# Table: volumes per atom for crystals of space group I-4

We calculate volumes per atom for 8 crystals of space group I-4 with MACE-MPA-0+D3(BJ), using MACE 0.3.16, and list them below. Mean atomic masses come from the chemical formulas, not from the calculations.

| crystal | mean atomic mass (u) | volume per atom (Å³) |
|---|---|---|
| AlInHgTe4 | 121.8 | 33.296 |
| AlGaCu2Te4 | 91.8 | 27.122 |
| NaAg2PS4 | 49.7 | 22.188 |
| MgAg2GeS4 | 55.1 | 22.043 |
| ZnGa2S4 | 47.6 | 20.855 |
| SnSiO4 | 35.1 | 17.761 |
| Al4As3PO16 | 25.8 | 16.248 |
| Mg2SiSnN4 | 31.4 | 12.300 |

At the top in volume per atom stands AlInHgTe4 with 33.296 Å³, at the bottom Mg2SiSnN4 with 12.300 Å³. A larger volume per atom mostly goes with a higher mean atomic mass. Exceptions exist, among them NaAg2PS4 and MgAg2GeS4. The volume per atom of NaAg2PS4 is larger (22.188 Å³ versus 22.043 Å³), while its mean atomic mass is lower (49.7 u versus 55.1 u). Splitting the table gives a mean volume per atom of 25.555 Å³ for the 3 crystals that contain aluminium and 19.029 Å³ for the rest. Some of these crystals exist only on paper. Whether each can be made lies outside what these calculations show.